Volume per atom and density in a set of crystals that contain lead

Listed here are 11 crystals that contain lead together with their volume per atom and density, each value having been calculated at the LDA level in VASP.

| crystal | structure | volume per atom (Å³) | density (g/cm³) |
|---|---|---|---|
| CdPbAs2 | I-42d | 28.874 | 6.7 |
| Sr6SnPbO2 | P4/mmm | 25.676 | 5.7 |
| Si2Ge4SnPb | Pm | 25.129 | 5.6 |
| ZnPbS2 | R3m | 24.700 | 5.7 |
| Si5Pb | P-1 | 22.256 | 4.3 |
| MgZn3PbS5 | R3m | 21.569 | 4.5 |
| Sr2SnPbO6 | Fm-3m | 14.059 | 7.1 |
| Sr2HfPbO6 | Fm-3m | 14.010 | 7.8 |
| ScNbPb2O6 | Pmm2 | 13.243 | 8.1 |
| PbO2 | Pa-3 | 12.630 | 10.5 |
| VAlPb2O6 | Amm2 | 11.194 | 8.7 |

Of all the entries, PbO2 shows the highest density (10.5 g/cm³) and Si5Pb the lowest (4.3 g/cm³). A higher density is usually accompanied by a smaller volume per atom in this table.

Not every pair follows the trend. CdPbAs2, whose density is higher than that of Si5Pb (6.7 g/cm³ versus 4.3 g/cm³), has a volume per atom of 28.874 Å³, which is larger than the 22.256 Å³ found for Si5Pb. The higher density of CdPbAs2 compared with Si5Pb, despite its larger volume per atom, follows from the mean atomic mass, which is 117.4 u for CdPbAs2 and 57.9 u for Si5Pb.